The following table gives calculated values for the electronic permittivity, minimum direct gap and birefringence of 7 crystals of three elements. All values come from PBEsol+D3(BJ) calculations performed in VASP. All calculations start from geometries that had been relaxed with r2SCAN.

| crystal | structure | electronic relative permittivity | minimum direct gap (eV) | birefringence, extraordinary less ordinary index |
|---|---|---|---|---|
| MgAl2O4 | spinel | 3.076 | 5.301 | 0.0000 |
| SrCa2As2 | P-3m1 | 7.438 | 1.660 | 0.1042 |
| Ca2SiO4 | I4/mmm | 3.796 | 5.043 | 0.0064 |
| Al3GaO6 | R-3 | 3.358 | 4.941 | −0.0792 |
| SrBi2O6 | P-31m | 4.305 | 1.613 | −0.3163 |
| AlCuO2 | P6_3/mmc | 5.677 | 2.514 | −0.3467 |
| Al3InO6 | R-3 | 3.482 | 3.906 | −0.1055 |

A larger minimum direct gap is usually accompanied by a lower electronic permittivity in this table. An exception is SrCa2As2 compared with SrBi2O6. Its minimum direct gap is larger: 1.660 eV versus 1.613 eV. Its electronic permittivity is higher: 7.438 versus 4.305. For the 4 crystals that contain aluminium, the minimum direct gap averages 4.165 eV. The other crystals have a mean value of 2.772 eV. The extremes of the minimum direct gap in this set are MgAl2O4, at 5.301 eV, and SrBi2O6, at 1.613 eV, the former being the largest and the latter the smallest.